Computed density of states near the Fermi level, mean nearest-neighbour distance and surface energy of selected films that contain titanium

The table lists the density of states near the Fermi level, mean nearest-neighbour distance and surface energy of 19 films that contain titanium, calculated with PBEsol in Quantum ESPRESSO.

| crystal | crystal structure | film | DOS within 0.2 eV of the Fermi level (states/eV per atom) | mean nearest-neighbour distance (Å) | surface energy (J/m²) |
|---|---|---|---|---|---|
| TiVS2(010) | Pmc2_1 | 11.6 Å | 0.66 | 2.3195 | 1.84 |
| HfTiGe2(010) | Amm2 | 5.7 Å | 0.86 | 2.6565 | 1.80 |
| ZrTi2C(11-20) | P6_3/mmc | 4.5 Å | 1.12 | 2.2536 | 2.45 |
| Ti2NbN3(001) | I4/mmm | 6.4 Å | 0.34 | 2.0734 | 1.58 |
| TiNiSi(001) | Pnma | 3.5 Å | 1.17 | 2.3191 | 2.59 |
| TiNbRu2(110) | P4/mmm | 6.5 Å | 0.77 | 2.6218 | 2.58 |
| TiPdSi2(010) | Pmn2_1 | 11.4 Å | 0.58 | 2.4901 | 1.06 |
| ZrTiSi2(010) | Pmn2_1 | 6.7 Å | 0.56 | 2.4799 | 2.64 |
| TiCrSb2(11-20) | P-3m1 | 8.1 Å | 0.65 | 2.6800 | 1.36 |
| Ti2N(001) | I4_1/amd | 4.4 Å | 0.55 | 2.0758 | 1.98 |
| Ti2Mo2CN(100) | I-4m2 | 8.4 Å | 0.73 | 2.0099 | 2.18 |
| Ti3CN2(001) | Immm | 13.5 Å | 0.38 | 2.0693 | 2.96 |
| TiVSi4(010) | Amm2 | 8.6 Å | 0.55 | 2.4481 | 2.00 |
| TiNb3Al2Ru6(10-10) | P-3m1 | 7.5 Å | 0.69 | 2.5363 | 2.95 |
| TiOs(110) | CsCl type | 10.8 Å | 0.63 | 2.5983 | 3.20 |
| ZrTiN2(11-20) | R-3m | 7.8 Å | 0.45 | 2.0567 | 2.89 |
| Ti4CN(100) | I-4m2 | 4.2 Å | 0.80 | 2.0571 | 2.06 |
| HfTiN2(010) | Pmmn | 8.8 Å | 0.44 | 2.0993 | 1.61 |
| TiTaC2(110) | P4/mmm | 4.4 Å | 0.36 | 2.1335 | 2.07 |

The mean nearest-neighbour distance shows no systematic dependence on the surface energy among these crystals. Separating the 3 crystals that contain zirconium from the others gives mean surface energy values of 2.66 J/m² and 2.11 J/m², respectively. Although the surface energy of Ti3CN2(001) (2.96 J/m²) is close to that of TiNb3Al2Ru6(10-10) (2.95 J/m²), the mean nearest-neighbour distance is 2.0693 Å for Ti3CN2(001) and 2.5363 Å for TiNb3Al2Ru6(10-10). The surface energy ranges from 1.06 J/m² for TiPdSi2(010) to 3.20 J/m² for TiOs(110).